# Fermi velocity and density of states near the Fermi level for crystals of three elements

For 9 crystals of three elements, the table shows Fermi velocity and density of states near the Fermi level. These are results of TPSS calculations run in VASP 6.6.1. Crystal structures were relaxed with PBEsol before these calculations. Mean atomic mass is not a calculated result. It follows from the formula.

| crystal | structure | mean atomic mass (u) | mean Fermi velocity (×10⁵ m/s) | DOS within 0.2 eV of the Fermi level (states/eV per atom) |
|---|---|---|---|---|
| Co2RhIr | Cm | 103.25 | 3.006 | 1.417 |
| Fe2CoPd | Cmmm | 69.26 | 3.166 | 0.816 |
| TaMoN2 | P-6m2 | 76.23 | 3.415 | 0.565 |
| Ti2GeO | Cmmm | 46.09 | 3.483 | 0.350 |
| MnPd2Ge | Heusler | 85.10 | 5.943 | 0.470 |
| Hg2AsF | P3m1 | 123.78 | 6.613 | 0.279 |
| GaCu2Ir | Heusler | 97.26 | 6.912 | 0.443 |
| TaNbN2 | P4/mmm | 75.47 | 8.811 | 0.388 |
| YbInAu2 | Heusler | 170.45 | 10.024 | 0.369 |

The Fermi velocity ranges from 3.006 ×10⁵ m/s for Co2RhIr to 10.024 ×10⁵ m/s for YbInAu2. A higher density of states near the Fermi level tends to go with a lower Fermi velocity, though not in every case. One exception: GaCu2Ir has a higher density of states near the Fermi level than Ti2GeO, 0.443 states/eV per atom against 0.350 states/eV per atom, but a higher Fermi velocity, 6.912 ×10⁵ m/s against 3.483 ×10⁵ m/s. A further exception is TaNbN2 against Hg2AsF. Its density of states near the Fermi level is higher, 0.388 states/eV per atom to 0.279 states/eV per atom, but its Fermi velocity, 8.811 ×10⁵ m/s, is higher than the 6.613 ×10⁵ m/s of Hg2AsF.